We calculate elastic constant C12, transverse speed of sound, elastic constant C11 and maximum zone-centre phonon frequency without LO shift for 8 crystals that contain lead with SevenNet-l3i5, using SevenNet, and list them below.

\begin{tabular}{lrrrrr}
\hline
crystal & structure & C12 (GPa) & transverse speed of sound (km/s) & C11 (GPa) & max. phonon at Γ, no LO shift (cm⁻¹) \\
\hline
Si7PbC8 & P3m1 & 141 & 4.828 & 362 & 893.6 \\
TiVPb2O6 & P4/mmm & 122 & 2.912 & 228 & 632.4 \\
SrTi2PbO6 & Fm-3m & 105 & 3.776 & 292 & 790.0 \\
Sc2SnPbO6 & R-3 & 89 & 3.046 & 205 & 643.1 \\
HfTi2Pb3O9 & P4mm & 86 & 1.775 & 194 & 871.0 \\
SnPb4Se5 & I4/mmm & 47 & 1.687 & 73 & 134.5 \\
CdPbSeS & R3m & 41 & 1.628 & 75 & 193.4 \\
Si3Pb4C & P3m1 & 40 & 1.330 & 71 & 444.4 \\
\hline
\end{tabular}

Of all entries, Si3Pb4C shows the lowest elastic constant C12, 40 GPa, and Si7PbC8 the highest elastic constant C12, 141 GPa. Crystals with a higher elastic constant C11 tend to have a higher elastic constant C12 as well.

Compare SrTi2PbO6 with TiVPb2O6: the elastic constant C11 of SrTi2PbO6 is higher at 292 GPa (against 228 GPa), but its elastic constant C12 of 105 GPa is lower than the 122 GPa of TiVPb2O6. Of the crystals listed, 4 contain oxygen. Their mean elastic constant C12 is 100 GPa, that of the others 67 GPa.